Table of density and volume per atom for crystals of space group C222_1

Calculations with MACE-MPA-0 in MACE give the density and volume per atom listed below for 16 crystals of space group C222_1. The mean atomic mass is not a result of the calculations, but follows directly from the formula.

```
crystal     mean atomic mass (u)  density (g/cm³)  volume per atom (Å³)
Sc3TaO7                       39            5.392                 11.98
Ga2InN3                       49            6.322                 12.97
La3TaO7                       65            6.918                 15.49
Ga2InAs3                      80            5.157                 25.71
Si3GeSnC5                     34            4.668                 11.94
SiGe2                         58            4.689                 20.46
SrMnO3                        38            5.152                 12.28
Y3TaO7                        51            6.168                 13.70
Cd2HgTe3                     135            6.067                 36.87
Li2CdSiO4                     27            3.697                 12.26
Zn5Te2SeS2                    73            4.909                 24.53
GeO2                          35            3.350                 17.29
CO2                           15            2.928                  8.32
SiO2                          20            2.105                 15.80
TaAl3O7                       34            5.429                 10.40
SnO2                          50            3.579                 23.31
```

The table shows a tendency for the mean atomic mass to be higher in crystals whose volume per atom is larger. The tendency does not hold for every pair. For SiO2, the volume per atom is larger than for Sc3TaO7 (15.80 Å³ and 11.98 Å³), but the mean atomic mass is lower (20 u and 39 u). Similarly, GeO2 and Ga2InN3 do not conform. The volume per atom of GeO2, 17.29 Å³, is larger than the 12.97 Å³ of Ga2InN3. Even so, the mean atomic mass of GeO2 (35 u) is lower than that of Ga2InN3 (49 u). The volume per atom ranges from 8.32 Å³ for CO2 to 36.87 Å³ for Cd2HgTe3. The mean volume per atom is 14.08 Å³ for the 10 crystals that contain oxygen and 22.08 Å³ for the others.